We list 18 silicon-doped crystals in the table below. Each row shows the substitution energy and change in volume per atom of one crystal. These values were computed with PET-OMAD-S in UPET 0.3.1.

```
crystal	crystal structure	defect	substitution energy (eV)	change in volume (%)
IrO2	P4_2/mnm	Si-doped, cell of 24 atoms	-4.7	-2.83
Al3Ga2InN6	Cm	Si-doped, cell of 24 atoms	-1.1	-1.85
InMo6As	Pm-3	Si-doped, cell of 32 atoms	-2.1	-1.48
Ga4InN5	R3m	Si-doped, cell of 30 atoms	-1.1	-1.05
La5Pb3Cl	P6_3/mcm	Si-doped, cell of 36 atoms	-0.1	-1.01
Al4CuRu	R-3m	Si-doped, cell of 24 atoms	-0.8	-1.39
AlIn4Sb2P3	R3m	Si-doped, cell of 30 atoms	1.0	-1.61
Al5GaAs6	Pmm2	Si-doped, cell of 24 atoms	1.5	0.34
NbP	Imm2	Si-doped, −3% biaxial strain in the (100) plane, cell of 36 atoms	1.5	0.24
GaIn2As3	P3m1	Si-doped, cell of 36 atoms	1.3	-0.21
InTlP2	Cm	Si-doped, −2% biaxial strain in the (11-20) plane, cell of 36 atoms	0.1	-0.87
Ta4As3P	C2	Si-doped, cell of 32 atoms	0.4	-0.18
Pt	fcc	Si-doped, cell of 27 atoms	-1.5	-0.64
Al4W	Cm	Si-doped, cell of 30 atoms	-0.1	-0.59
Al4GaAsP4	Cm	Si-doped, cell of 30 atoms	2.3	1.08
Al3GaAs2N2	R3m	Si-doped, cell of 32 atoms	2.0	4.73
BaRu2As2	I4/mmm	Si-doped, cell of 25 atoms	0.1	-0.71
LiBe2GePb	P4/nmm	Si-doped, cell of 30 atoms	0.0	-0.92
```

- The highest substitution energy belongs to Si-doped Al4GaAsP4. The lowest substitution energy belongs to Si-doped IrO2.
- In most cases, the crystal with the larger change in volume per atom also has the higher substitution energy.
- Compare Si-doped Pt with Si-doped AlIn4Sb2P3. The change in volume per atom is larger for Si-doped Pt (-0.64 % against -1.61 %). The substitution energy is lower for Si-doped Pt (-1.5 eV against 1.0 eV). This runs against the tendency.
- Consider the 5 crystals that contain phosphorus. Their substitution energy has a mean of 1.1 eV. The other crystals have a mean substitution energy of -0.5 eV.

These defects are uncharged. Their energies refer to atoms exchanged with the pure elements.